Calculated minimum direct gaps of crystals that contain phosphorus

This table gives minimum direct gaps for 9 crystals that contain phosphorus. The values are not measured. They were calculated with mBJ, using VASP. All structures had first been relaxed with r2SCAN. The properties were then calculated with another method. The column with the mean atomic mass was not calculated. It is obtained from the formula of each crystal.

```json
[
  {"crystal": "Zn2PHO5", "structure": "P-1", "mean atomic mass (u)": 26.97, "minimum direct gap (eV)": 5.98},
  {"crystal": "AgPN2", "structure": "I-42d", "mean atomic mass (u)": 41.71, "minimum direct gap (eV)": 3.60},
  {"crystal": "Al2InP3", "structure": "Imm2", "mean atomic mass (u)": 43.62, "minimum direct gap (eV)": 2.34},
  {"crystal": "Al4As3P", "structure": "I-42m", "mean atomic mass (u)": 45.46, "minimum direct gap (eV)": 2.21},
  {"crystal": "Zr7P4O8", "structure": "P-1", "mean atomic mass (u)": 46.87, "minimum direct gap (eV)": 1.39},
  {"crystal": "Ga2InP3", "structure": "Imm2", "mean atomic mass (u)": 57.86, "minimum direct gap (eV)": 2.25},
  {"crystal": "AlIn2P3", "structure": "Imm2", "mean atomic mass (u)": 58.26, "minimum direct gap (eV)": 2.20},
  {"crystal": "Ag6AsPS6", "structure": "R3", "mean atomic mass (u)": 67.53, "minimum direct gap (eV)": 2.27},
  {"crystal": "RbCdP", "structure": "P4/nmm", "mean atomic mass (u)": 76.28, "minimum direct gap (eV)": 1.62}
]
```

The table shows a tendency for the minimum direct gap to decrease as the mean atomic mass increases. Some crystals do not fit this tendency. The tendency does not hold for Ag6AsPS6 and Zr7P4O8. For Ag6AsPS6, the mean atomic mass is 67.53 u and the minimum direct gap is 2.27 eV. For Zr7P4O8, they are 46.87 u and 1.39 eV. So Ag6AsPS6 has the higher mean atomic mass but the larger minimum direct gap. Among these crystals, the minimum direct gap ranges from 1.39 eV for Zr7P4O8 to 5.98 eV for Zn2PHO5.